## Change in volume per atom, distance to the site's neighbours and substitution energy of arsenic-doped crystals that contain nitrogen

This table gives calculated values of the change in volume per atom, distance to the site's neighbours and substitution energy for 9 arsenic-doped crystals that contain nitrogen. All calculations were carried out with PET-OMat-S in UPET 0.3.1.

| crystal | crystal structure | defect | change in volume (%) | mean distance to neighbours (Å) | substitution energy (eV) |
|---|---|---|---|---|---|
| CN | Pnnm | As-doped, cell of 32 atoms | 7.1 | 1.77 | 6.0 |
| ZnAlNO | Pca2_1 | As-doped, cell of 32 atoms | 5.3 | 2.31 | 3.6 |
| AlN | wurtzite | As-doped, cell of 36 atoms | 4.8 | 2.27 | 5.3 |
| MnCN2 | R-3m | As-doped, cell of 32 atoms | 4.6 | 1.75 | 3.4 |
| ZrHfN2 | P4/mmm | As-doped, cell of 32 atoms | 4.5 | 2.50 | 4.8 |
| ZrN | rock salt | As-doped, cell of 32 atoms | 4.4 | 2.51 | 4.5 |
| GaN | zinc blende | As-doped, cell of 54 atoms | 3.1 | 2.26 | 3.3 |
| YN | rock salt | As-doped, cell of 54 atoms | 2.4 | 2.64 | 3.1 |
| Mg2InSbN4 | Pmn2_1 | As-doped, cell of 32 atoms | -2.0 | 1.85 | -0.4 |

On the whole, the change in volume per atom is larger where the substitution energy is higher. The trend does not hold everywhere. Compare As-doped ZrHfN2 and As-doped ZnAlNO, with a substitution energy of 4.8 eV and 3.6 eV respectively. Although As-doped ZrHfN2 has the higher substitution energy, its change in volume per atom of 4.5 % is smaller than the 5.3 % found for As-doped ZnAlNO. Of the crystals in the table, As-doped CN has the highest substitution energy (6.0 eV) and As-doped Mg2InSbN4 the lowest substitution energy (-0.4 eV).